Values of formation energy and mean nearest-neighbour distance for a set of crystals of two elements

This table lists the formation energy and mean nearest-neighbour distance of 13 crystals of two elements. All values were calculated with PBEsol in GPAW 26.7.0.

```json
[
  {"crystal": "WMo", "structure": "Cmmm", "formation energy (eV/atom)": 0.000, "mean nearest-neighbour distance (Å)": 2.7211},
  {"crystal": "SiO2", "structure": "P4_32_12", "formation energy (eV/atom)": -2.769, "mean nearest-neighbour distance (Å)": 1.6303},
  {"crystal": "Si5C", "structure": "Imm2", "formation energy (eV/atom)": 0.125, "mean nearest-neighbour distance (Å)": 2.0606},
  {"crystal": "GaP", "structure": "P4/mmm", "formation energy (eV/atom)": 0.231, "mean nearest-neighbour distance (Å)": 2.7421},
  {"crystal": "Ti3Ga", "structure": "I4/mmm", "formation energy (eV/atom)": -0.336, "mean nearest-neighbour distance (Å)": 2.7401},
  {"crystal": "TaW4", "structure": "R-3m", "formation energy (eV/atom)": -0.079, "mean nearest-neighbour distance (Å)": 2.7347},
  {"crystal": "RuGe", "structure": "P6_3/mmc", "formation energy (eV/atom)": 0.272, "mean nearest-neighbour distance (Å)": 2.3993},
  {"crystal": "HfSi", "structure": "Cmmm", "formation energy (eV/atom)": -0.533, "mean nearest-neighbour distance (Å)": 2.7204},
  {"crystal": "Si7C5", "structure": "P3m1", "formation energy (eV/atom)": 0.120, "mean nearest-neighbour distance (Å)": 1.8545},
  {"crystal": "TaIr", "structure": "P4/mmm", "formation energy (eV/atom)": -0.579, "mean nearest-neighbour distance (Å)": 2.7853},
  {"crystal": "TaSi2", "structure": "P6_422", "formation energy (eV/atom)": -0.577, "mean nearest-neighbour distance (Å)": 2.5688},
  {"crystal": "Ca2Si", "structure": "P6_3/mmc", "formation energy (eV/atom)": -0.445, "mean nearest-neighbour distance (Å)": 3.0712},
  {"crystal": "CuAu2", "structure": "P6_3/mmc", "formation energy (eV/atom)": 0.006, "mean nearest-neighbour distance (Å)": 2.6209}
]
```

In this set, RuGe has the highest formation energy: 0.272 eV/atom. SiO2 lies at the other end, with −2.769 eV/atom. Look at the formation energy and mean nearest-neighbour distance columns side by side. No clear trend appears in this set.